# Summary of elastic constant C13, Young's modulus and Debye temperature for crystals of space group P4_2/mmc

Calculated values of elastic constant C13, Young's modulus and Debye temperature are given below for 8 crystals of space group P4_2/mmc. All calculations used MACE-MPA-0 and were run in MACE.

| crystal | C13 (GPa) | Young's modulus (GPa) | elastic Debye temperature (K) |
|---|---|---|---|
| MnPtBi | 65.42 | 67.71 | 175.4 |
| PtS | 116.38 | 75.56 | 208.6 |
| MnPtSn | 96.09 | 88.37 | 220.8 |
| PdS | 94.40 | 62.27 | 243.1 |
| TaW3 | 164.89 | 227.37 | 281.6 |
| ReW3 | 246.36 | 262.28 | 298.2 |
| CuO | 110.25 | 75.20 | 321.1 |
| NbNiSi | 109.87 | 102.12 | 322.9 |

Of the crystals listed, ReW3 has the highest Young's modulus (262.28 GPa) and PdS the lowest (62.27 GPa). There is a general tendency for the Young's modulus to be higher where the elastic constant C13 is higher.

This does not hold for every pair. PtS has the higher elastic constant C13 (116.38 GPa against 109.87 GPa for NbNiSi), yet its Young's modulus is lower: 75.56 GPa against 102.12 GPa. Splitting the table, the 3 crystals that contain platinum give a mean Young's modulus of 77.21 GPa and the others 145.85 GPa.